Computed maximum atomic spin moments of crystals of space group Cmcm

For 9 crystals of space group Cmcm, the table gives maximum atomic spin moments. The values come from r2SCAN calculations run in VASP. The calculations start from structures already relaxed with PBEsol. The mean atomic mass is not a calculated result. It follows from the formula.

| crystal | max. spin moment of an atom (μB) | mean atomic mass (u) |
|---|---|---|
| CrNiO4 | 1.551 | 29.11 |
| MnB | 2.186 | 32.87 |
| NaNiF3 | 1.762 | 27.74 |
| FeSb | 2.149 | 88.80 |
| FeB | 1.867 | 33.33 |
| VTe | 2.282 | 89.27 |
| Ti3O5 | 0.652 | 27.95 |
| Co6Ru | 1.943 | 64.95 |
| Co6Ir | 1.957 | 77.97 |

Of all entries, VTe has the largest maximum atomic spin moment (2.282 μB) and Ti3O5 the smallest (0.652 μB). On the whole, maximum atomic spin moment follows mean atomic mass: where the mean atomic mass is higher, the maximum atomic spin moment tends to be larger. Compare Co6Ru with MnB. Co6Ru has the higher mean atomic mass, 64.95 u against 32.87 u, and still its maximum atomic spin moment of 1.943 μB is smaller than the 2.186 μB of MnB. NaNiF3 and Ti3O5 match closely in mean atomic mass (27.74 u, 27.95 u) and still differ clearly in maximum atomic spin moment (1.762 μB, 0.652 μB).